Elastic constant C11, Young's modulus and elastic constant C12 across crystals of space group P4/mmm

This page lists the elastic constant C11, Young's modulus and elastic constant C12 of 16 crystals of space group P4/mmm. I calculated all values with MACE-MPA-0 in MACE 0.3.16.

```
crystal     C11 (GPa)  Young's modulus (GPa)  C12 (GPa)
MgGa6Pd            60                  20.72         46
Mg4PbBi2P2         66                  35.82         34
Zr3HfS8           120                  30.45        119
Mg2NiAu           136                  83.25         28
La2Al8Ru          162                 141.58         37
Ta2Al5Ru          219                 159.17        192
InCuPt2           231                 157.85        130
Mg2ZrTiO6         263                 173.97        174
Ti2SnPbO6         292                 223.34        126
Al2Ir             308                 195.71         72
LaAl2BiO6         316                 286.16        137
La2TiGaO6         318                 223.92        133
K2TaSbO6          335                 266.90         62
AlCo2W            401                 321.38        169
LuScAl2O6         404                 325.06        111
HfTiC2            498                 454.69        147
```

Of all entries, HfTiC2 has the highest Young's modulus, at 454.69 GPa, and MgGa6Pd has the lowest, at 20.72 GPa. Where the Young's modulus is higher, the elastic constant C11 is usually higher too.

One case against the trend: for Mg4PbBi2P2 the Young's modulus is 35.82 GPa and the elastic constant C11 is 66 GPa, for Zr3HfS8 the Young's modulus is 30.45 GPa and the elastic constant C11 is 120 GPa. The higher Young's modulus here comes with the lower elastic constant C11. Averaged over the 4 crystals that contain magnesium, the Young's modulus is 78.44 GPa, against 232.18 GPa for the rest.